Table of crystals that contain tin with mean nearest-neighbour distance and minimum direct gap

The table below lists the mean nearest-neighbour distance and minimum direct gap of 17 crystals that contain tin, all calculated with SCAN in VASP.

| crystal | structure | mean nearest-neighbour distance (Å) | minimum direct gap (eV) |
|---|---|---|---|
| SnSiO4 | Cc | 1.67 | 3.817 |
| Si3SnO8 | Cmmm | 1.80 | 4.285 |
| SnSiO4 | Pmn2_1 | 1.85 | 2.808 |
| Si4SnC5 | P3m1 | 1.90 | 2.692 |
| Si2SnC3 | I-4m2 | 1.95 | 2.046 |
| MgHfZnSnO6 | R3 | 2.01 | 3.884 |
| ZrTiSn2O6 | P4mm | 2.02 | 2.233 |
| Sn3N4 | P6_3/m | 2.03 | 0.431 |
| Sn3N4 | Fd-3m | 2.12 | 0.822 |
| TiSnPb2O6 | P4/mmm | 2.13 | 2.210 |
| Ba2TiSnO6 | Fm-3m | 2.17 | 3.406 |
| SrCaSn2O6 | P4/mmm | 2.18 | 2.373 |
| SrCaSn2O6 | Fm-3m | 2.19 | 2.297 |
| Ba2ZrSnO6 | Fm-3m | 2.25 | 4.781 |
| SiGeSn2Se4S4 | C2 | 2.27 | 2.194 |
| ZrHfNi2Sn2 | R3m | 2.61 | 1.076 |
| Cs2SnCl6 | Fm-3m | 2.72 | 3.097 |

For these crystals, knowing the mean nearest-neighbour distance doesn't tell you much about the minimum direct gap. The minimum direct gap ranges from 0.431 eV for Sn3N4 (P6_3/m) up to 4.781 eV for Ba2ZrSnO6.